## Computed values of mean nearest-neighbour distance, net spin moment per atom and density of states near the Fermi level for films that contain chromium

Below are 9 films that contain chromium with their mean nearest-neighbour distance, net spin moment per atom and density of states near the Fermi level. All values are calculated, with PBEsol in the unnamed plane-wave code.

\begin{tabular}{lrrrrr}
\hline
crystal & crystal structure & film & mean nearest-neighbour distance (Å) & net moment per atom (μB) & DOS within 0.2 eV of the Fermi level (states/eV per atom) \\
\hline
Cr2Mo5B14(11-20) & – & 11 Å, Cr at the surface & 1.9212 & 0.2 & 0.460 \\
CrB(001) & Cmcm & 5.8 Å & 1.9271 & 0.3 & 0.767 \\
CrCo2Pd3O6(010) & C2/m & 8.5 Å & 1.8967 & 0.4 & 0.628 \\
TiCr2S4(001) & C2/m & 10.6 Å & 2.3089 & 0.4 & 0.703 \\
CrAg2O2(10-10) & P-3m1 & 7.6 Å & 2.0337 & 0.5 & 0.353 \\
Ti2Cr2Sb3As(10-10) & – & 14 Å, As at the surface & 2.6436 & 0.6 & 0.595 \\
TiCrSb2(10-10) & P-3m1 & 10.5 Å & 2.7022 & 0.7 & 0.628 \\
VCr2As2I2(001) & C2/m & 12.2 Å & 2.5499 & 1.3 & 0.454 \\
Cr3Te4(110) & C2/m & 7.5 Å & 2.6322 & 1.4 & 0.378 \\
\hline
\end{tabular}

In most pairs of crystals, the one with the larger mean nearest-neighbour distance also has the larger net spin moment per atom. The tendency does not hold for Ti2Cr2Sb3As(10-10) and VCr2As2I2(001). The mean nearest-neighbour distance of Ti2Cr2Sb3As(10-10) is larger (2.6436 Å against 2.5499 Å), but its net spin moment per atom (0.6 μB) is smaller than that of VCr2As2I2(001) (1.3 μB).